## Transverse speed of sound and minimum optical phonon frequency of crystals that contain silicon

For 13 crystals that contain silicon, the transverse speed of sound and minimum optical phonon frequency were calculated with PBEsol in the unnamed plane-wave code. The results are listed in the table below. The mean atomic mass follows from the formula of each crystal and therefore does not depend on the calculations.

```json
[
  {"crystal": "ZrSiO4 (P2)", "mean atomic mass (u)": 30.55, "transverse speed of sound (km/s)": 1.92, "min. optical phonon at Γ (cm⁻¹)": 50},
  {"crystal": "ZrTa3Si2 (Fmm2)", "mean atomic mass (u)": 115.04, "transverse speed of sound (km/s)": 3.30, "min. optical phonon at Γ (cm⁻¹)": 105},
  {"crystal": "V3WSi2C2 (P3m1)", "mean atomic mass (u)": 52.11, "transverse speed of sound (km/s)": 4.02, "min. optical phonon at Γ (cm⁻¹)": 109},
  {"crystal": "TiMo2SiC4 (P3m1)", "mean atomic mass (u)": 39.49, "transverse speed of sound (km/s)": 3.17, "min. optical phonon at Γ (cm⁻¹)": 112},
  {"crystal": "Nb2V2Si4As3P (I4mm)", "mean atomic mass (u)": 54.65, "transverse speed of sound (km/s)": 4.21, "min. optical phonon at Γ (cm⁻¹)": 117},
  {"crystal": "Si5Sn7 (C2)", "mean atomic mass (u)": 80.95, "transverse speed of sound (km/s)": 2.67, "min. optical phonon at Γ (cm⁻¹)": 46},
  {"crystal": "VCo2WSi2 (Pmc2_1)", "mean atomic mass (u)": 68.14, "transverse speed of sound (km/s)": 3.73, "min. optical phonon at Γ (cm⁻¹)": 121},
  {"crystal": "ZrPdSi (P-62m)", "mean atomic mass (u)": 75.24, "transverse speed of sound (km/s)": 3.26, "min. optical phonon at Γ (cm⁻¹)": 97},
  {"crystal": "HfTiSi4 (F222)", "mean atomic mass (u)": 56.45, "transverse speed of sound (km/s)": 4.18, "min. optical phonon at Γ (cm⁻¹)": 160},
  {"crystal": "NbPdSi (P-62m)", "mean atomic mass (u)": 75.80, "transverse speed of sound (km/s)": 3.51, "min. optical phonon at Γ (cm⁻¹)": 121},
  {"crystal": "TaSiC2 (R3m)", "mean atomic mass (u)": 58.26, "transverse speed of sound (km/s)": 3.41, "min. optical phonon at Γ (cm⁻¹)": 138},
  {"crystal": "ZrTiSi3Ge (C2)", "mean atomic mass (u)": 49.33, "transverse speed of sound (km/s)": 4.36, "min. optical phonon at Γ (cm⁻¹)": 133},
  {"crystal": "ZrHfSi2S8 (I-4m2)", "mean atomic mass (u)": 48.53, "transverse speed of sound (km/s)": 3.35, "min. optical phonon at Γ (cm⁻¹)": -56}
]
```

In most of the table, where the transverse speed of sound is higher, the minimum optical phonon frequency is higher as well. Compare Nb2V2Si4As3P (transverse speed of sound 4.21 km/s, minimum optical phonon frequency 117 cm⁻¹) with TaSiC2 (transverse speed of sound 3.41 km/s, minimum optical phonon frequency 138 cm⁻¹). The transverse speed of sound is higher for Nb2V2Si4As3P, but the minimum optical phonon frequency is lower, contrary to the tendency. In the table, a negative frequency denotes an imaginary frequency. An imaginary frequency shows that the structure is not stable in this form. These calculations say nothing about whether each crystal can be made. Some of the crystals exist only on paper.